The table below lists the density of states near the Fermi level, net spin moment per atom and work function of 14 films with (100) faces that contain oxygen, all calculated with r2SCAN in the unnamed code. The geometries used here were relaxed with PBEsol first.

```
crystal               crystal structure                     film  DOS within 0.2 eV of the Fermi level (states/eV per atom)  net moment per atom (μB)  work function (eV)
Sr2FeClO3(100)                   P4/nmm                    9.7 Å                                                      0.119                      0.67                3.06
VMnO4(100)                         Cmmm                   12.6 Å                                                      0.248                      0.67                6.59
La2Co2Se2O3(100)                 I4/mmm                    4.0 Å                                                      0.396                      0.51                4.58
CaRuO3(100)                        Pnma                    8.3 Å                                                      0.201                      0.40                4.35
V2SeO3(100)                           –   9 Å, Se at the surface                                                      0.314                      0.39                5.42
V5Se2O8(100)                          –  11 Å, Se at the surface                                                      0.358                      0.38                5.42
V2SO3(100)                            –    9 Å, S at the surface                                                      0.280                      0.34                6.11
V5S2O8(100)                           –   11 Å, S at the surface                                                      0.358                      0.34                6.12
VO2(100)                       P4_2/mnm                    4.5 Å                                                      0.334                      0.33                5.68
Li10V3Cr2Al5O20(100)                  –  10 Å, Cr at the surface                                                      0.246                      0.30                3.58
VWO4(100)                          Cmmm                    6.6 Å                                                      0.339                      0.23                4.69
Sr2HfRuO6(100)                     I4/m                   11.2 Å                                                      0.154                      0.20                4.28
TiVO4(100)                      P-42_1m                    4.6 Å                                                      0.249                      0.17                5.49
TiNbO4(100)                       I-4m2                    5.9 Å                                                      0.284                      0.04                3.45
```

Net spin moment per atom and work function don't follow each other in any obvious way here.